**Calculated band gap and density of crystals of space group Fm-3m**

Listed below are the band gap and density of 13 crystals of space group Fm-3m. All values were calculated at the LDA level, with GPAW 26.7.0 used throughout.

```
crystal	band gap (eV)	density (g/cm³)
K2TaCl6	0.0	3.7
Sr2FeCoO6	0.0	6.1
Cd6Mo	0.0	9.2
Ca2FeI6	0.0	5.4
Sr2TiMnS6	0.0	4.0
Sr2TiMnSe6	0.0	5.5
Ba2SbPS6	0.0	4.6
CoW3	0.0	17.9
TiCu3	0.0	8.3
Zn6Mo	0.0	7.7
Li3Sb	0.8	3.6
Ba2ZnTeO6	1.0	7.3
NaLaHf2O6	2.8	7.7
```

The band gap and the density appear to be unrelated within this set.

The band gaps from LDA are in most cases smaller than those found by measurement. Whether all of these crystals can be made is not shown by calculations of this kind, and some of them exist only on paper.